Table: outward shift of the neighbours, maximum shift of a host atom and defect formation energy for nitrogen vacancies in crystals that contain nitrogen

The outward shift of the neighbours, maximum shift of a host atom and defect formation energy of 8 nitrogen vacancies in crystals that contain nitrogen follow, all computed in VASP 6.6.1 with PBEsol.

```
crystal,crystal structure,defect,mean outward shift of neighbours (Å),max. shift of a host atom (Å),defect formation energy (eV)
Ga2InN3,P3m1,"N vacancy (site 2 of 6), cell of 35 atoms",0.00,0.13,3.479
Hf3Si3N8,C2,"N vacancy (site 3 of 4), cell of 27 atoms",-0.13,0.22,3.330
Sc3AlN4,R-3m,"N vacancy (next to 3 Al and 3 Sc), cell of 31 atoms",0.07,0.09,3.181
AlGa2PN2,Cm,"N vacancy (site 4 of 4), cell of 23 atoms",0.02,0.42,2.604
ScInN2,R-3m,"N vacancy (next to 3 In and 3 Sc), cell of 31 atoms",0.03,0.09,2.400
Sc3AlIn2N6,Cm,"N vacancy (next to 4 In and 2 Sc), cell of 35 atoms",0.00,0.10,2.143
GaIn3AsN3,P3m1,"N vacancy (next to 3 Ga and 1 In), cell of 31 atoms",-0.02,0.48,1.598
Ga2AsN,P-4m2,"N vacancy, cell of 31 atoms",-0.02,0.44,1.184
```

A larger maximum shift of a host atom mostly comes with a smaller outward shift of the neighbours. Exceptions exist, among them the N vacancy in AlGa2PN2 and the N vacancy in Ga2InN3. The maximum shift of a host atom of the N vacancy in AlGa2PN2 is larger (0.42 Å versus 0.13 Å), while its outward shift of the neighbours is larger (0.02 Å versus 0.00 Å). The defects are neutral. Their energies refer to atoms exchanged with the pure elements.